### Point defects in crystals that contain nitrogen: maximum atomic spin moment and change in volume per atom

For each of 11 point defects in crystals that contain nitrogen, the file records the maximum atomic spin moment and change in volume per atom as calculated with PBE using VASP.

```
crystal   crystal structure                      defect  max. spin moment of an atom (μB)  change in volume (%)
InN                wurtzite                      25% Eu                              6.11                  5.34
WMoN2              P6_3/mmc  Mn-doped, cell of 32 atoms                              2.84                 -0.66
Sn3N4                P6_3/m                     6.25% C                              0.38                  1.19
GaAlN2                P-4m2  Ge-doped, cell of 32 atoms                              0.28                  5.54
Al5InN6                  Cm   C-doped, cell of 36 atoms                              0.28                  0.90
TaNO                 P2_1/c   P-doped, cell of 24 atoms                              0.25                  2.84
Al2InN3              Cmc2_1  Cd-doped, cell of 36 atoms                              0.24                  0.37
Si2N2O               Cmc2_1  Sb-doped, cell of 30 atoms                              0.21                  3.39
ScAlN2                 P3m1                    16.7% Cd                              0.19                  3.04
Si2GeN4              P2_1/m   S-doped, cell of 28 atoms                              0.09                  4.65
AlGaB4N6               P3m1                    6.25% Si                              0.08                  2.21
```

The values of change in volume per atom span from -0.66 % (Mn-doped WMoN2) up to 5.54 % (Ge-doped GaAlN2). No consistent link between change in volume per atom and maximum atomic spin moment is apparent in these data.